Here I have collected density of states near the Fermi level and lattice parameter a for 10 crystals of space group P3m1 that contain tin. All values were calculated with optB88-vdW, using CP2K.

| crystal | DOS within 0.2 eV of the Fermi level (states/eV per atom) | a (Å) |
|---|---|---|
| WSnS4 | 0.26 | 3.515 |
| Zr4Ge3Sn | 0.68 | 3.640 |
| WSnSe4 | 0.31 | 3.689 |
| SnGeSiC | 0.04 | 3.768 |
| WSnTe4 | 0.65 | 3.943 |
| Si4Ge3Sn | 0.06 | 4.035 |
| SnTeSe | 0.60 | 4.269 |
| GaAuPd2Sn | 0.50 | 4.522 |
| AgAuPd2Sn | 0.45 | 4.525 |
| InAuPd2Sn | 0.46 | 4.557 |

In this table I see no clear relation between lattice parameter a and density of states near the Fermi level. InAuPd2Sn has the largest lattice parameter a here, at 4.557 Å, and WSnS4 the smallest, at 3.515 Å.